### Distance to the site's neighbours and change in volume per atom across point defects in crystals that contain selenium

Calculated distance to the site's neighbours and change in volume per atom for 14 point defects in crystals that contain selenium follow. Method: PBE+D3(BJ), program: VASP.

| crystal | crystal structure | defect | mean distance to neighbours (Å) | change in volume (%) |
|---|---|---|---|---|
| ZrPtTeSe3 | P3m1 | S-doped, cell of 24 atoms | 2.396 | −1.82 |
| Al4TeSeS2 | P3m1 | Zn-doped, cell of 32 atoms | 2.620 | −1.36 |
| ZrHfSe3S3 | Pm | O-doped, cell of 32 atoms | 2.464 | −0.37 |
| PtSe2 | CdI2 type | As-doped, +1.6% biaxial strain in the (0001) plane, cell of 27 atoms | 2.525 | −0.18 |
| Sc3Se3N | P-62m | 25% C | 2.025 | −0.14 |
| BiSbTe2Se | R3m | 14.3% Sn | 3.094 | −0.09 |
| GaIn3Se4 | P3m1 | Al-doped, cell of 32 atoms | 2.530 | 0.03 |
| NbWTeSe3 | P3m1 | Ta-doped, cell of 24 atoms | 2.666 | 0.14 |
| Hf4TeSe7 | Pm | 7.14% Bi | 3.024 | 1.06 |
| WMoSe4 | P-6m2 | 25% Cl, +0.75% biaxial strain in the (0001) plane | 2.604 | 1.06 |
| TaWSe2S2 | P-6m2 | 11.1% Bi | 2.787 | 1.25 |
| W2Se3S | Pmn2_1 | 16.7% Sb | 2.828 | 2.40 |
| HfTiTe2Se2 | P2/m | I-doped, cell of 24 atoms | 2.914 | 2.76 |
| Se | P3_121 | 11.1% Br | 2.906 | 3.72 |

Change in volume per atom is largest for Se with 11.1% Br, at 3.72 %, and smallest for S-doped ZrPtTeSe3, at −1.82 %. Distance to the site's neighbours and change in volume per atom tend to rise together: where distance to the site's neighbours is larger, change in volume per atom is usually larger.

BiSbTe2Se with 14.3% Sn and TaWSe2S2 with 11.1% Bi break the pattern. Distance to the site's neighbours: 3.094 Å for BiSbTe2Se with 14.3% Sn, 2.787 Å for TaWSe2S2 with 11.1% Bi. Change in volume per atom: −0.09 % for BiSbTe2Se with 14.3% Sn, 1.25 % for TaWSe2S2 with 11.1% Bi, so the change in volume per atom of BiSbTe2Se with 14.3% Sn is smaller. Compare Zn-doped Al4TeSeS2 and WMoSe4 with 25% Cl: distance to the site's neighbours nearly equal at 2.620 Å and 2.604 Å, change in volume per atom well apart at −1.36 % and 1.06 %.